For 11 crystals that contain chlorine, the band gaps were calculated with r2SCAN using Quantum ESPRESSO 7.5. The results are collected in the following table. The geometries were taken from an earlier relaxation carried out with PBE. Mean atomic masses are included for reference. They follow from the formula and are not outputs of the calculations.

```
crystal             band gap (eV)  mean atomic mass (u)
KClO4 (F-43m)                5.68                  23.1
CaHClO (P6_3mc)              5.84                  23.1
NaLiCl2 (P4/mmm)             6.18                  25.2
RbClO4 (F-43m)               5.73                  30.8
Li4AgCl5 (I4/mmm)            2.36                  31.3
CsClO4 (F-43m)               5.88                  38.7
Na2Ag2BrCl3 (Pmm2)           2.70                  56.0
CsRbZrCl6 (F-43m)            4.16                  58.0
Cu2BrCl (P3m1)               0.93                  60.6
Cs2CrAgCl6 (P-3m1)           1.82                  63.8
CsCuCl2 (Cmcm)               2.40                  66.8
```

At the two ends of the range in band gap are Cu2BrCl, with 0.93 eV, and NaLiCl2, with 6.18 eV. There is a general tendency for the band gap to be smaller in crystals with a higher mean atomic mass. The tendency does not hold for CsClO4 and KClO4: with 38.7 u the mean atomic mass of CsClO4 is higher than the 23.1 u of KClO4, while the band gap of CsClO4, 5.88 eV, is larger than that of KClO4, 5.68 eV.